# Crystals of space group Pnma that contain platinum: lattice parameter a and lattice parameter b

Calculated values of lattice parameter a and lattice parameter b are reported here for 6 crystals of space group Pnma that contain platinum. All calculations used r2SCAN as implemented in the unnamed plane-wave code.

```
crystal   a (Å)  b (Å)
TiPtSi   6.3534  3.792
PtGe     5.7761  3.705
ZrPtSi   6.6294  3.912
CaGaPt   7.0941  4.419
PtSi     5.6174  3.604
HfPtSi   6.5658  3.886
```

For every pair of crystals in the table, the one with the larger value of lattice parameter b also has the larger value of lattice parameter a. Of all entries, CaGaPt shows the largest lattice parameter a (7.0941 Å) and PtSi the smallest (5.6174 Å). The series TiPtSi 6.3534 Å, ZrPtSi 6.6294 Å, HfPtSi 6.5658 Å shows no steady trend in lattice parameter a, although only one element changes down its group.